### Point defects in crystals that contain oxygen, with calculated gap between filled and empty levels and maximum atomic spin moment

Calculations with PBEsol in the unnamed code gave the gap between filled and empty levels and maximum atomic spin moment shown here. The table contains 14 point defects in crystals that contain oxygen.

```
crystal,crystal structure,defect,gap between filled and empty levels (eV),max. spin moment of an atom (μB)
LuScB2O6,R-3,"Sc vacancy, cell of 39 atoms",0.00,0.20
TiO2,I4_1/amd,"Zn-doped, cell of 30 atoms",0.00,0.14
Li2TaNbO6,R3,"Ti-doped, cell of 40 atoms",0.00,0.14
Mg2Al3GaO8,Cm,"Al vacancy (4-fold site), cell of 55 atoms",0.00,0.40
WO3,P4/ncc,25% Er,0.00,3.12
BaTiO3,Amm2,"Gd-doped, cell of 40 atoms",0.00,6.60
BiFeO3,R3c,"Be-doped, cell of 40 atoms",0.00,3.34
Ba2NbGaO6,P4/mmm,"Nb vacancy, cell of 39 atoms",0.00,0.48
La2ScInO6,P2_1/c,"Pb-doped, cell of 40 atoms",0.00,0.14
MgZn2O3,P3m1,"Ag-doped, cell of 48 atoms",0.00,0.27
RbReO4,I4_1/a,"Mo-doped, cell of 48 atoms",0.06,0.20
ThZrTiO6,Cm,"Th vacancy, cell of 35 atoms",0.18,0.52
Na2BiSbO4,C2,"N-doped, cell of 32 atoms",0.20,0.26
MgSiO3,R-3,"Sb-doped, cell of 40 atoms",0.21,0.14
```

In this table, the gap between filled and empty levels does not follow the maximum atomic spin moment in any clear way.